### Minimum optical phonon frequency, density and volume per atom of crystals that contain mercury

The table lists minimum optical phonon frequency, density and volume per atom for 8 crystals that contain mercury. All values are calculated with PW91 in SIESTA 5.4.2.

```
crystal          min. optical phonon at Γ (cm⁻¹)  density (g/cm³)  volume per atom (Å³)
MgHg2N2 (P-3m1)                               61             10.4                14.498
HgSnS2 (P4/mmm)                               42              7.0                22.709
ZnHgS2 (P3m1)                                 35              5.9                23.064
Hg2SeS (P3m1)                                 33              7.6                27.905
HgTe (P3_121)                                 33              9.1                29.900
CdHgSeS (P3m1)                                28              6.1                28.783
CdHgTeS (P3m1)                                22              6.2                31.403
Cd2Hg2Te3S (Pm)                               20              6.4                33.842
```

On the whole, the higher the minimum optical phonon frequency, the smaller the volume per atom. Against the trend, HgTe has a higher minimum optical phonon frequency than CdHgSeS, 33 cm⁻¹ against 28 cm⁻¹, while its volume per atom of 29.900 Å³ is larger than the 28.783 Å³ of CdHgSeS. Crystals that contain cadmium (3 of them) average 23 cm⁻¹ in minimum optical phonon frequency, against 41 cm⁻¹ for the others.

With PW91, volumes usually come out a little above measured values, and densities a little below.